We report the calculated minimum direct gap and volume per atom of 9 crystals of space group R3m that contain tin. All values come from PBE runs in the unnamed plane-wave code.

| crystal | minimum direct gap (eV) | volume per atom (Å³) |
|---|---|---|
| SnPb4Te2Se3 | 0.433 | 31.689 |
| SiSn | 0.347 | 27.932 |
| SnPbSeS | 0.150 | 27.596 |
| CdSn4Te2S3 | 0.664 | 27.181 |
| SnSeS | 0.711 | 26.299 |
| Si3Sn | 0.271 | 24.002 |
| Si6SnC7 | 2.434 | 11.287 |
| Si7SnC8 | 2.064 | 11.184 |
| ZrHf2SnO8 | 2.986 | 11.157 |

At the extremes of volume per atom lie SnPb4Te2Se3, with 31.689 Å³, and ZrHf2SnO8, with 11.157 Å³. A larger minimum direct gap mostly goes with a smaller volume per atom. Compared with SnPbSeS, SnPb4Te2Se3 has a larger minimum direct gap, 0.433 eV against 0.150 eV, and nevertheless a larger volume per atom, 31.689 Å³ against 27.596 Å³. CdSn4Te2S3 and Si3Sn break the trend as well: the minimum direct gap of CdSn4Te2S3 is larger (0.664 eV against 0.271 eV), while its volume per atom is larger (27.181 Å³ against 24.002 Å³). The 3 crystals that contain selenium have a mean volume per atom of 28.528 Å³, the others one of 18.791 Å³.

Not all of these crystals are known to be synthesisable, and calculations alone cannot settle the question. Some exist only on paper.